## Maximum zone-centre phonon frequency without LO shift, minimum optical phonon frequency and volume per atom of crystals of space group I-4m2

We ran PET-OMat-S calculations in UPET for 11 crystals of space group I-4m2 and report their maximum zone-centre phonon frequency without LO shift, minimum optical phonon frequency and volume per atom in the following table.

| crystal | max. phonon at Γ, no LO shift (cm⁻¹) | min. optical phonon at Γ (cm⁻¹) | volume per atom (Å³) |
|---|---|---|---|
| Al3SbAs2 | 359.89 | 70 | 25.66 |
| Sc2GeTe2Se2 | 205.85 | -88 | 26.90 |
| TaSi2C3 | 780.01 | 155 | 11.73 |
| SnAs2Se4 | 152.49 | -148 | 25.00 |
| InGeBiTe4 | 148.87 | -103 | 33.19 |
| Al3AsP2 | 431.85 | 103 | 21.72 |
| Hf2WSiO8 | 916.08 | -90 | 12.17 |
| GePb2 | 164.50 | -25 | 36.65 |
| Ga2GeTe4 | 195.52 | -96 | 28.53 |
| Ga3Sb2P5 | 348.93 | -46 | 24.03 |
| GeSn2 | 210.24 | 40 | 32.25 |

At the top of the range in volume per atom sits GePb2 with 36.65 Å³, and at the bottom TaSi2C3 with 11.73 Å³. As a rule, the volume per atom tends to be smaller where the maximum zone-centre phonon frequency without LO shift is higher. An example that does not fit is GeSn2, whose maximum zone-centre phonon frequency without LO shift (210.24 cm⁻¹) is higher than that of SnAs2Se4 (152.49 cm⁻¹), although its volume per atom (32.25 Å³) is larger than that of SnAs2Se4 (25.00 Å³). The 5 crystals that contain germanium have a mean volume per atom of 31.50 Å³, the others one of 20.05 Å³.

By convention, the table lists imaginary phonon frequencies as negative numbers. If any appear, the structure in its present form is not stable.